# Calculated elastic constant C33 and entropy at 298 K of crystals that contain indium

Below are 10 crystals that contain indium with their elastic constant C33 and entropy at 298 K. Each value was computed in VASP at the PBEsol level.

```
crystal   structure  C33 (GPa)  entropy at 298 K (J/(K·mol of atoms))
AlIn4Sb5      I-4m2         62                                     43
InCuSe2       I-42d         81                                     40
GaInAs2         R3m        122                                     36
Al3InSb4        R3m         97                                     36
In4SbP3       I-42m         84                                     36
In3As2N       I-4m2         89                                     35
CuInS2         R-3m        222                                     34
AlInAs2         R3m        121                                     33
GaInP2         P3m1        160                                     30
InAlN2          R3m        346                                     17
```

A higher entropy at 298 K usually goes with a lower elastic constant C33 in this table. Compare GaInAs2 and In3As2N. GaInAs2 has the higher entropy at 298 K, 36 J/(K·mol of atoms) against 35 J/(K·mol of atoms). Its elastic constant C33, 122 GPa, is still higher than the 89 GPa of In3As2N.